The table below lists the lattice parameter a and Fermi velocity of 10 crystals of the CsCl type, calculated with WC in SIESTA.

| crystal | a (Å) | mean Fermi velocity (×10⁵ m/s) |
|---|---|---|
| YZn | 3.5124 | 2.9 |
| FePt | 3.0235 | 3.1 |
| AlCo | 2.8326 | 3.2 |
| TiCo | 2.9404 | 3.3 |
| AuPt | 3.1911 | 4.3 |
| NbPt | 3.2198 | 4.5 |
| LaZn | 3.6852 | 4.6 |
| NbW | 3.2166 | 8.3 |
| AlCu | 2.9578 | 9.1 |
| AlPd | 3.0579 | 10.1 |

Knowing the lattice parameter a of a crystal in this table gives little indication of its Fermi velocity. At 3.6852 Å, LaZn has the largest lattice parameter a in the table, and AlCo, at 2.8326 Å, has the smallest.